## Computed lattice parameter a, density and formation energy for a set of crystals of space group Pmc2_1 that contain nitrogen

The table below collects the calculated lattice parameter a, density and formation energy of 7 crystals of space group Pmc2_1 that contain nitrogen, obtained with PBE in VASP. As for the mean atomic mass, it follows from the formula and involves no calculation.

```
crystal  mean atomic mass (u)   a (Å)  density (g/cm³)  formation energy (eV/atom)
GaInN2                  53.14  3.3819             6.40                     −0.1564
AlGaSbN                 58.12  3.2942             5.15                     −0.1925
Ga2PN                   46.11  3.5515             4.82                     −0.2779
AlGaAsN                 46.41  3.5671             4.69                     −0.4304
AlGaPN                  35.42  3.4963             3.82                     −0.5468
Al2PN                   24.74  3.4934             2.74                     −0.8331
GaAl3N4                 25.84  3.1498             3.93                     −1.1721
```

No clear connection between the lattice parameter a and the density appears in these data.